This table holds calculated formation energy, lattice parameter a and density of states near the Fermi level for 6 crystals of the NiAs type. The method was RPBE, and the program SIESTA.

| crystal | formation energy (eV/atom) | a (Å) | DOS within 0.2 eV of the Fermi level (states/eV per atom) |
|---|---|---|---|
| SiC | 0.573 | 2.890 | 0.120 |
| GaAs | -0.007 | 3.867 | 0.479 |
| NiSi | -0.316 | 3.549 | 0.464 |
| NbP | -0.947 | 3.336 | 0.440 |
| NbN | -1.160 | 2.999 | 0.211 |
| HfN | -1.396 | 3.173 | 0.376 |

The highest density of states near the Fermi level in the table is that of GaAs, at 0.479 states/eV per atom, and the lowest is that of SiC, at 0.120 states/eV per atom. Every crystal occupies the same position whether the table is ordered by density of states near the Fermi level or by lattice parameter a.